Calculated energy above the bulk and work function for sheets that contain sulfur

This data set lists the energy above the bulk and work function of 10 sheets that contain sulfur, all calculated with rev-vdW-DF2 in Quantum ESPRESSO 7.5.

| crystal | form | energy above the bulk (J/m²) | work function (eV) |
|---|---|---|---|
| CoSBr | 2 layers | 0.283 | 5.9 |
| ZrHfTe2S2 | 2 layers | 0.339 | 5.2 |
| Sn3S2 | single layer | 0.366 | 4.6 |
| TiSeS | single layer | 0.372 | 5.6 |
| Nb2PdS6 | 2 layers | 0.404 | 5.8 |
| VWS4 | single layer | 0.427 | 6.0 |
| ReW2S6 | 2 layers | 0.439 | 4.2 |
| NbS2 | 5 layers | 0.441 | 6.3 |
| NbMoS4 | single layer | 0.445 | 6.2 |
| ReSnS4 | 2 layers | 0.873 | 3.6 |

The largest work function in the table belongs to NbS2, at 6.3 eV. The smallest belongs to ReSnS4, at 3.6 eV. Knowing the work function of a crystal in this set does not tell you much about its energy above the bulk. For the 3 crystals in the table that contain niobium, the work function averages 6.1 eV, while the remaining crystals average 5.0 eV.